Summary of computed maximum atomic spin moment and density for crystals of space group C2/m

The following table contains the calculated maximum atomic spin moment and density for 15 crystals of space group C2/m. All values were obtained with PBE in the unnamed code.

| crystal | max. spin moment of an atom (μB) | density (g/cm³) |
|---|---|---|
| FeNi5O6 | 3.6 | 6.44 |
| Cr3Te4 | 3.4 | 6.39 |
| FeH4Cl2O2 | 3.3 | 2.20 |
| Cr3Se4 | 3.2 | 5.60 |
| FeNi6Os | 2.9 | 10.88 |
| Cr3S4 | 2.9 | 4.00 |
| Fe6Co4NiPt | 2.9 | 9.45 |
| Fe2NiPt | 2.8 | 11.87 |
| Fe2Co5 | 2.6 | 8.62 |
| Fe2Ni2Mo | 2.3 | 8.87 |
| Fe3Se4 | 1.8 | 7.01 |
| Fe2WB3 | 1.5 | 10.07 |
| La4NiPdO8 | 1.2 | 6.69 |
| V6O13 | 0.7 | 3.86 |
| Al3CoNiPt | 0.5 | 8.43 |

- Of the crystals in the table, FeNi5O6 had the largest maximum atomic spin moment (3.6 μB) and Al3CoNiPt the smallest maximum atomic spin moment (0.5 μB).
- In this set of crystals, the maximum atomic spin moment varied without any apparent dependence on the density.
- In the series Cr3S4 2.9 μB, Cr3Se4 3.2 μB, Cr3Te4 3.4 μB, where only one element changed down a group, the maximum atomic spin moment increased at each step.

Calculations with PBE generally overestimate volumes slightly, so the resulting densities are slightly underestimated.